Calculated values of Young's modulus, bulk modulus and density are given for 10 crystals that contain oxygen. All calculations were carried out in SevenNet 0.13.0 at the SevenNet-l3i5 level.

| crystal | structure | Young's modulus (GPa) | bulk modulus (GPa) | density (g/cm³) |
|---|---|---|---|---|
| TiNbPb2O6 | R3m | 141 | 118.51 | 8.139 |
| Ba2ZrHfO6 | P4/mmm | 232 | 152.93 | 7.027 |
| BaSr2Ru3O9 | Cmmm | 164 | 164.40 | 6.513 |
| ZrHfTi2N4O2 | P1 | 212 | 200.88 | 6.394 |
| LaLuAl2O6 | P2_1/c | 140 | 115.61 | 5.941 |
| Sr3LiTaO6 | R-3c | 122 | 92.28 | 5.679 |
| Li2NbBiO6 | P4/m | 160 | 115.35 | 5.416 |
| HfSe2O6 | P2_1/c | 45 | 31.81 | 4.743 |
| V2MnNiO7 | C2 | 91 | 107.07 | 3.877 |
| SnS2O6 | Pa-3 | 59 | 42.95 | 3.333 |

When the crystals are compared in pairs, the one with the higher bulk modulus usually also has the higher Young's modulus. A counterexample is TiNbPb2O6, whose bulk modulus (118.51 GPa) is higher than that of Li2NbBiO6 (115.35 GPa) but whose Young's modulus (141 GPa) is lower than the value for Li2NbBiO6 (160 GPa). Some of these crystals exist only on paper, and calculations of this kind do not indicate whether the others can be made.